Listed are 11 crystals of space group Pnnm with their Young's modulus and heat capacity at 300 K, each calculated with PBEsol in VASP.

| crystal | Young's modulus (GPa) | isobaric heat capacity at 300 K (J/(K·mol of atoms)) |
|---|---|---|
| FeAs2 | 293.4 | 22.6 |
| FeTe2 | 196.9 | 23.7 |
| OsP2 | 398.9 | 20.7 |
| FeS2 | 329.1 | 20.3 |
| FeP2 | 390.4 | 20.1 |
| CoTe2 | 128.7 | 24.7 |
| CoSe2 | 160.9 | 24.1 |
| OsS2 | 314.6 | 20.9 |
| RuAs2 | 281.0 | 23.0 |
| CaI2 | 22.0 | 25.0 |
| RuP2 | 358.4 | 20.7 |

In the table, the highest Young's modulus belongs to OsP2 (398.9 GPa) and the lowest Young's modulus to CaI2 (22.0 GPa). On the whole, the Young's modulus falls as the heat capacity at 300 K rises, though not in every case. A counterexample is OsP2, whose heat capacity at 300 K of 20.7 J/(K·mol of atoms) is higher than the 20.3 J/(K·mol of atoms) of FeS2, while its Young's modulus, 398.9 GPa, is higher than the 329.1 GPa found for FeS2. A mean Young's modulus of 382.6 GPa holds for the 3 crystals that contain phosphorus, and one of 215.8 GPa for the others.